Below you'll find density, volume per atom and minimum direct gap for 8 crystals of four elements. These are calculated values (rVV10, run in VASP).

```
crystal           density (g/cm³)  volume per atom (Å³)  minimum direct gap (eV)
SnBiSbTe4 (R3m)               6.5                34.979                     0.23
HfPtSe2S2 (P2/m)              7.2                22.937                     0.68
Sn4TeSeS2 (Pm)                5.3                29.184                     0.79
HfSnSe2S2 (P3m1)              5.8                24.864                     1.14
H5C5SN3 (P-1)                 1.6                10.327                     1.81
ZrHfPb2O6 (P4mm)              8.8                14.803                     2.28
ZrSnPb2O6 (P4mm)              8.2                14.655                     2.39
H4CSN2 (P2_1/c)               1.4                11.481                     4.12
```

Crystals with a larger minimum direct gap mostly have a smaller volume per atom, though not in every case. It doesn't hold for ZrSnPb2O6 and H5C5SN3. With 2.39 eV against 1.81 eV, ZrSnPb2O6 has the larger minimum direct gap of the two, yet its volume per atom (14.655 Å³) is larger than that of H5C5SN3 (10.327 Å³). Of all the crystals listed, H4CSN2 has the largest minimum direct gap and SnBiSbTe4 the smallest minimum direct gap: 4.12 eV and 0.23 eV, respectively. Split the table by whether the crystals contain selenium: the 3 that do average 0.87 eV in minimum direct gap, the others 2.17 eV.